Overview of ionisation energy and electron affinity in films that contain lithium

Each row below is one of 11 films that contain lithium, with its ionisation energy and electron affinity as calculated by SIESTA using LDA. Before these calculations, the crystal structures had been relaxed with PBEsol.

| crystal | crystal structure | film | ionisation energy (eV) | electron affinity (eV) |
|---|---|---|---|---|
| CaLiP(10-10) | P-62m | 6.0 Å | 2.8 | 1.901 |
| NaLi2H3(10-10) | P-3m1 | 5.3 Å | 4.6 | 2.061 |
| NaLi5P2(11-20) | P3m1 | 6.5 Å | 3.2 | 2.287 |
| LiMoO2(11-20) | R-3m | 5.5 Å | 3.4 | 3.227 |
| Li2ScBiS4(010) | C2/m | 9.4 Å | 5.1 | 4.020 |
| LiNbS2(11-20) | P6_3/mmc | 6.7 Å | 4.1 | 4.095 |
| LiNbO3(11-20) | R3c | 10.3 Å | 7.2 | 4.160 |
| LiGaGe(11-20) | P6_3mc | 10.5 Å | 4.2 | 4.189 |
| NaLiSb2Se4(010) | Cm | 8.6 Å | 5.1 | 4.704 |
| LiNbS3(11-20) | R-3 | 9.2 Å | 6.4 | 5.630 |
| LiNiO2(100) | C2/m | 9.5 Å | 6.5 | 6.408 |

There is a general trend in the table for the ionisation energy to be higher where the electron affinity is larger. An example that goes the other way: the electron affinity of LiGaGe(11-20) (4.189 eV) is larger than that of Li2ScBiS4(010) (4.020 eV), and still LiGaGe(11-20) has a lower ionisation energy, 4.2 eV compared with 5.1 eV.

LiMoO2(11-20) and NaLi2H3(10-10) also go against the tendency: LiMoO2(11-20) has the larger electron affinity of the two (3.227 eV against 2.061 eV), yet its ionisation energy is lower (3.4 eV against 4.6 eV). For LiNbS2(11-20) and LiNbO3(11-20) the electron affinity is almost the same (4.095 eV versus 4.160 eV), yet the ionisation energy of LiNbS2(11-20) is 4.1 eV and that of LiNbO3(11-20) is 7.2 eV.